This table holds calculated lattice parameter b and density for 6 crystals of space group Pc that contain selenium. The method is Stillinger-Weber, and the program is LAMMPS. Unlike the other columns, mean atomic mass is taken from the formula rather than calculated.

| crystal | b (Å) | mean atomic mass (u) | density (g/cm³) |
|---|---|---|---|
| ZnCd3Se4 | 8.42 | 89.8 | 5.7 |
| Zn3Cd3Te2Se2S2 | 8.36 | 84.2 | 5.4 |
| Zn2Cd2Hg2Se3S3 | 8.24 | 90.8 | 6.1 |
| Zn2CdHgTe2Se2 | 8.60 | 107.1 | 6.3 |
| Zn2Cd4Se3S3 | 8.23 | 76.1 | 5.2 |
| Cd3HgSe4 | 8.57 | 106.7 | 6.4 |

As lattice parameter b rises, mean atomic mass mostly rises too. ZnCd3Se4 and Zn2Cd2Hg2Se3S3 break the pattern. The lattice parameter b of ZnCd3Se4 is larger (8.42 Å against 8.24 Å), but its mean atomic mass is lower (89.8 u against 90.8 u). Averaged over the 3 crystals that contain sulfur, the lattice parameter b is 8.28 Å. Over the remaining crystals it is 8.53 Å.